Calculated mean nearest-neighbour distance and density across crystals of three elements

This table gathers 13 crystals of three elements and gives the mean nearest-neighbour distance and density of each, as r2SCAN+SOC predicts them in the unnamed plane-wave code.

| crystal | structure | mean nearest-neighbour distance (Å) | density (g/cm³) |
|---|---|---|---|
| Al2SbAs | P4/mmm | 2.7445 | 5.0 |
| AlInPt6 | P4/mmm | 2.7443 | 17.7 |
| GaAlSb2 | P3m1 | 2.6622 | 4.8 |
| ThPt2Si2 | Fmmm | 2.5942 | 12.6 |
| Ga4SbAs3 | Cm | 2.4793 | 5.4 |
| SiSnP2 | I-42d | 2.4025 | 4.0 |
| GaAlP2 | P3m1 | 2.3642 | 3.2 |
| BaSnO3 | cubic perovskite | 2.2366 | 7.2 |
| BaTiO3 | P4mm | 2.0844 | 6.0 |
| LaAlO3 | R-3c | 2.0271 | 6.5 |
| ZnCdO2 | Cm | 2.0213 | 6.3 |
| Zn2CdO3 | Cmc2_1 | 2.0050 | 6.2 |
| WSiC2 | R3m | 1.9292 | 8.4 |

We find no obvious pattern linking the density to the mean nearest-neighbour distance across the table. The 3 crystals that contain gallium have a mean density of 4.5 g/cm³, while the others average 8.0 g/cm³.